Below are ionisation energy and electron affinity of 18 films with (11-20) faces, calculated with HSE06 using the unnamed code. Geometries come from an earlier relaxation with PBEsol.

```
crystal             crystal structure                     film  ionisation energy (eV)  electron affinity (eV)
Sc2O3(11-20)                    P-3m1                   10.1 Å                   5.734                    1.35
CoAgO2(11-20)                P6_3/mmc                    7.1 Å                   5.693                    3.89
Ta6SbAs2P3(11-20)                   –  10 Å, Sb at the surface                   4.429                    4.31
MgZnSe2(11-20)                    R3m                   10.2 Å                   6.519                    3.30
MgZnCdP2(11-20)                     –   8 Å, Cd at the surface                   4.623                    3.61
ZnHgTeSe(11-20)                   R3m                    6.5 Å                   5.747                    3.94
Cs2TiBr3Cl3(11-20)                R3m                   14.8 Å                   7.275                    4.35
Hg5Ge3Pb2S5(11-20)                  –   9 Å, Pb at the surface                   4.271                    3.38
ScGaO3(11-20)                     R3c                   10.3 Å                   7.983                    3.13
Si2Ge(11-20)                     P3m1          7.8 Å, H-capped                   5.052                    3.21
Al2GaSb3(11-20)                  P3m1                    4.3 Å                   5.412                    3.53
B2PN(11-20)                      P3m1                    7.2 Å                   5.308                    3.48
ZnHgSeS(11-20)                   P3m1                    8.1 Å                   6.211                    4.03
ScAl2InN4(11-20)                 P3m1                    5.0 Å                   5.313                    3.08
NaAuSe(11-20)                P6_3/mmc                    8.8 Å                   5.819                    2.85
MgPbO3(11-20)                     R3c                    5.4 Å                   7.787                    5.74
GaIn3AsN3(11-20)                 P3m1                    8.9 Å                   4.432                    4.30
Hg2TeSe(11-20)                   P3m1                    4.5 Å                   5.708                    3.48
```

The ionisation energy says little about the electron affinity here.